### Effective electron masses of crystals that contain oxygen

The table lists the effective electron masses of 11 crystals that contain oxygen, calculated with optB88-vdW in CP2K. All structures were first relaxed with PBEsol, a method other than the one used here. The calculations do not provide the mean atomic mass. It is obtained from the formula of each crystal.

| crystal | electron mass (mₑ) | mean atomic mass (u) |
|---|---|---|
| LaLuO3 (P3m1) | 0.940 | 72.38 |
| HfO2 (P2_1/c) | 1.259 | 70.16 |
| ZrHfO4 (I4_1/a) | 0.840 | 55.62 |
| Ba2TiSnO6 (P4/mmm) | 0.691 | 53.72 |
| Zr3HfO8 (I-42m) | 0.816 | 48.35 |
| Zr3HfO8 (Cmmm) | 0.852 | 48.35 |
| ZrO2 (P4_2/nmc) | 0.786 | 41.07 |
| LiInO2 (P4_12_12) | 0.343 | 38.44 |
| Si3GeO8 (Immm) | 0.424 | 23.74 |
| KAlSiO4 (P6_3) | 0.490 | 22.59 |
| LiAlO2 (P4_12_12) | 0.482 | 16.48 |

HfO2 shows the largest effective electron mass, 1.259 mₑ. At the other end, LiInO2 has the smallest effective electron mass, 0.343 mₑ. There is a tendency for the effective electron mass to be larger where the mean atomic mass is higher. The tendency does not hold for LiInO2 and KAlSiO4. Although LiInO2 has a higher mean atomic mass, 38.44 u compared with 22.59 u, its effective electron mass of 0.343 mₑ is smaller than the 0.490 mₑ of KAlSiO4. A mean effective electron mass of 0.942 mₑ is found for the 4 crystals that contain hafnium, while the other crystals average 0.594 mₑ.